Calculated electron affinity and ionisation energy of sheets that contain sulfur

The table below lists the electron affinity and ionisation energy of 9 sheets that contain sulfur, calculated with HSE03 in VASP. Structural relaxation was carried out beforehand with a different method, PBE+D3(BJ).

| crystal | form | electron affinity (eV) | ionisation energy (eV) |
|---|---|---|---|
| GeSeS | 2 layers | 5.9 | 6.201 |
| ZrSnS4 | 4 layers | 6.3 | 6.912 |
| MoS2 | 2 layers | 4.1 | 5.747 |
| PtS2 | 4 layers | 4.9 | 5.670 |
| SnSeS | 2 layers | 5.2 | 6.461 |
| SnS2 | 2 layers | 5.1 | 7.194 |
| GaInSeS | 2 layers | 4.4 | 6.215 |
| MoSeS | 2 layers | 4.5 | 6.102 |
| WS2 | 5 layers | 4.0 | 5.372 |

With an ionisation energy of 7.194 eV, SnS2 stands at the top of the set. WS2 stands at the bottom, with 5.372 eV. In the majority of cases, the crystals of larger electron affinity are also those of higher ionisation energy.

GeSeS and SnS2 go against this tendency. GeSeS has the larger electron affinity of the two (5.9 eV against 5.1 eV). Yet its ionisation energy is lower: 6.201 eV against 7.194 eV. The 3 crystals that contain tin have a mean ionisation energy of 6.856 eV, compared with 5.885 eV for the remaining ones.